Crystals of three elements and their band gaps

Calculations with PBE+D3(BJ) in VASP provided the band gaps for the 7 crystals of three elements in the following table. All calculations use structures relaxed beforehand with PBEsol. No calculation is needed for the mean atomic mass, which is determined by the formula.

| crystal | structure | mean atomic mass (u) | band gap (eV) |
|---|---|---|---|
| LuGaO3 | R3 | 58.54 | 3.348 |
| AlInO3 | C2/m | 37.96 | 2.629 |
| AlGa2N3 | P3m1 | 34.74 | 2.382 |
| Cs3AgCl4 | Pm-3m | 81.05 | 1.833 |
| GeSeS | Cc | 61.22 | 1.825 |
| Ga5As3P2 | R3m | 63.53 | 0.891 |
| HgCdTe2 | Cm | 142.05 | 0.000 |

- In general, a higher mean atomic mass goes with a smaller band gap in this table, though not in every case.
- One case against the tendency: LuGaO3, with a higher mean atomic mass than AlGa2N3 (58.54 u against 34.74 u), has a band gap of 3.348 eV, which is larger than the 2.382 eV of AlGa2N3.
- At 3.348 eV, the band gap of LuGaO3 is the largest in the table, while HgCdTe2 has the smallest, 0.000 eV.